**Computed elastic constant C33, volume per atom and transverse speed of sound of selected crystals of two elements**

The calculations used PBE as implemented in SIESTA. They were carried out for 8 crystals of two elements. The table gives the resulting elastic constant C33, volume per atom and transverse speed of sound.

```
crystal  structure  C33 (GPa)  volume per atom (Å³)  transverse speed of sound (km/s)
GaP       wurtzite        175                  21.3                             3.553
BaLi5       P6/mmm         17                  28.2                             1.756
AlP       wurtzite        169                  21.2                             4.444
NbO2      P4_2/mnm        341                  12.0                             4.042
MnSe      wurtzite         82                  26.1                             1.634
BP        wurtzite        438                  12.0                             7.376
CuH       wurtzite        173                   8.0                             2.271
InP       wurtzite        120                  26.8                             2.619
```

In most pairs of crystals, the one with the higher elastic constant C33 also has the higher transverse speed of sound. Compare GaP with AlP. GaP has the higher elastic constant C33 of the two, 175 GPa against 169 GPa. Its transverse speed of sound is still lower, 3.553 km/s against 4.444 km/s. This pair is an exception. The elastic constant C33 ranges from 17 GPa for BaLi5 to 438 GPa for BP.